Crystals that contain carbon, with formation energies

Listed: formation energies of 9 crystals that contain carbon, computed with AM05 in SIESTA. The mean atomic mass is given by the chemical formula alone and was not calculated.

| crystal | mean atomic mass (u) | formation energy (eV/atom) |
|---|---|---|
| GeSnC12 (R3m) | 23.96 | 0.8581 |
| SiGe4C (Cm) | 55.10 | 0.3876 |
| La6MgInC2 (P4/mmm) | 99.66 | -0.1669 |
| Li6SeC (P-6m2) | 16.58 | -0.2055 |
| NbWCN (P3m1) | 75.69 | -0.5719 |
| Hf3Ti3Si2C4 (P3m1) | 65.27 | -0.9145 |
| TaNb3C2N2 (C2/m) | 63.96 | -1.0136 |
| Hf2Ti2CN (I-4m2) | 79.79 | -1.0492 |
| Zr8SiCN6 (C2/m) | 53.37 | -1.5109 |

No clear relation between the mean atomic mass and the formation energy is seen in this table. A mean formation energy of -1.0364 eV/atom is found for the 4 crystals that contain nitrogen, against -0.0082 eV/atom for the rest.